# Crystals that contain gallium compared by formation energy, density and mean nearest-neighbour distance

The table lists the formation energy, density and mean nearest-neighbour distance of 13 crystals that contain gallium, calculated with SevenNet-l3i5 in SevenNet.

```
crystal        structure  formation energy (eV/atom)  density (g/cm³)  mean nearest-neighbour distance (Å)
NbGaGeC              R3m                        0.15            5.919                               2.1237
Ga4Sb3N            P-43m                        0.07            5.803                               2.2725
Sr3Ga              Fm-3m                       -0.02            3.687                               3.6505
AlGaIn2Sb4           R3m                       -0.12            5.055                               2.7543
AlGa2In5Sb5P3         Pm                       -0.17            4.968                               2.5991
AlGaIn2P4            R3m                       -0.35            3.970                               2.4401
Ga7As5P2             R3m                       -0.36            4.806                               2.4355
Ga2Pt             P4/mmm                       -0.40           10.092                               2.6306
Ga5AsP4              R3m                       -0.40            4.257                               2.3890
AlGa5P6             P3m1                       -0.45            3.720                               2.3815
AlGaInN3            P3m1                       -0.54            5.503                               1.9617
GaPN2O                Cm                       -0.85            3.971                               1.6586
AlGaCu2O4           P2/c                       -1.70            5.550                               1.8980
```

The mean nearest-neighbour distance gives no clear guide to the density here.